Calculations with PBEsol in the unnamed plane-wave code gave the work function, mean nearest-neighbour distance and density of states near the Fermi level of 12 films with (010) faces. The table below shows the results.

```
crystal          crystal structure                     film  work function (eV)  mean nearest-neighbour distance (Å)  DOS within 0.2 eV of the Fermi level (states/eV per atom)
TiNi2Pt2Mo(010)                 Cm                    6.8 Å                4.55                                2.520                                                        1.1
TaNb3Ru4(010)                    –  12 Å, Nb at the surface                4.47                                2.615                                                        0.9
CaZrCo4Si4(010)               C2/m                    5.7 Å                4.29                                2.340                                                        0.8
Nb2Cr2CN(010)               P2_1/m                    6.1 Å                3.86                                2.002                                                        0.7
TiNbO4(010)                   Cmmm                    6.8 Å                4.17                                1.906                                                        0.7
TiIrO4(010)                   Cmmm                    6.4 Å                5.94                                1.902                                                        0.6
TaMo3N4(010)                  C2/m                    7.2 Å                4.06                                2.090                                                        0.6
Ti2SiGe(010)                P2_1/m                    5.4 Å                4.13                                2.477                                                        0.5
MgAl3In2(010)                    –   7 Å, In at the surface                3.85                                2.835                                                        0.4
HfTa2Nb2C5(010)                 Cm                    4.5 Å                3.32                                2.146                                                        0.3
TaWN2(010)                      Cm                    4.5 Å                3.79                                1.965                                                        0.3
Ag2Te(010)                  P2_1/c                    8.8 Å                4.72                                2.724                                                        0.1
```

No clear link between the work function and the mean nearest-neighbour distance appears in these data. Nb2Cr2CN(010) and MgAl3In2(010) show how the mean nearest-neighbour distance can differ at a similar work function. The work function is 3.86 eV and 3.85 eV. The mean nearest-neighbour distance is 2.002 Å and 2.835 Å.